## Calculated effective electron mass, formation energy, band gap and volume per atom for a set of crystals that contain oxygen

Gathered in the table are 14 crystals that contain oxygen, together with their effective electron mass, formation energy, band gap and volume per atom as calculated with SIESTA 5.4.2 using PBE.

```
crystal     structure  electron mass (mₑ)  formation energy (eV/atom)  band gap (eV)  volume per atom (Å³)
Zr3HfO8          C2/c               0.838                       −3.49          4.016                  11.5
Ba3ZrTi2O9       Cmm2               0.651                       −3.38          2.083                  13.9
ZrHf4GeO12       I222               0.660                       −2.93          4.421                  23.3
SiO2           P3_121               0.536                       −2.62          5.680                  12.6
Zr2SiGeO8        Cmmm               0.396                       −2.61          1.027                  11.1
Ba2TaSbO6         R-3               0.443                       −2.59          1.956                  15.9
ZrCdO3            R32               0.355                       −2.48          2.320                  13.8
NaNbSO2        P4/mmm               0.246                       −1.99          0.815                  15.7
CdHgW2O8           P2               1.271                       −1.78          2.396                  13.4
Zn4SiSnO8        P2/m               0.218                       −1.76          1.650                  10.6
MgZn3CdO5          Cm               0.167                       −1.63          0.839                  13.2
MgZn2CdO4       P-42m               0.169                       −1.62          0.900                  13.5
Na3S2O             P3               0.325                       −1.08          1.014                  19.9
Zn2SeO           Cmmm               0.105                       −1.01          0.304                  17.9
```

On the whole, the band gap and the effective electron mass rise together: where the band gap is larger, the effective electron mass is usually larger too. A counterexample is provided by SiO2, whose band gap is larger than that of CdHgW2O8 (5.680 eV against 2.396 eV) while its effective electron mass is smaller (0.536 mₑ against 1.271 mₑ).

The 4 crystals that contain zinc have a mean effective electron mass of 0.165 mₑ, compared with 0.572 mₑ for the remainder. The effective electron mass spans the range from 0.105 mₑ for Zn2SeO to 1.271 mₑ for CdHgW2O8. It is well known that PBE tends to give band gaps smaller than those measured.